## Calculated mean nearest-neighbour distance, net spin moment per atom, density and band gap for crystals that contain lithium

The mean nearest-neighbour distance, net spin moment per atom, density and band gap shown here for 6 crystals that contain lithium were obtained by calculation, with PBEsol as the method and CP2K as the program.

```
crystal            mean nearest-neighbour distance (Å)  net moment per atom (μB)  density (g/cm³)  band gap (eV)
Li3Al2NiO6 (C2/m)                               1.9386                       0.1             3.86          0.342
Li2CoSnS4 (I-42m)                               2.3152                       0.0             3.22          0.313
LiCrO2 (R-3m)                                   2.0278                       0.8             4.31          1.216
Li2MnSnS4 (Pc)                                  2.3981                       0.6             2.99          0.962
LiCrS2 (C2/m)                                   2.4330                       0.0             3.36          0.944
LiVS2 (C2/m)                                    2.4306                       0.0             3.40          0.000
```

As a rule, though not a strict one, the crystals with a larger net spin moment per atom are also those with a larger band gap. Li3Al2NiO6 does not fit this tendency: its net spin moment per atom is larger than that of LiCrS2 (0.1 μB against 0.0 μB), yet its band gap is smaller (0.342 eV against 0.944 eV).

With PBEsol, the calculated band gaps tend to come out smaller than the measured values.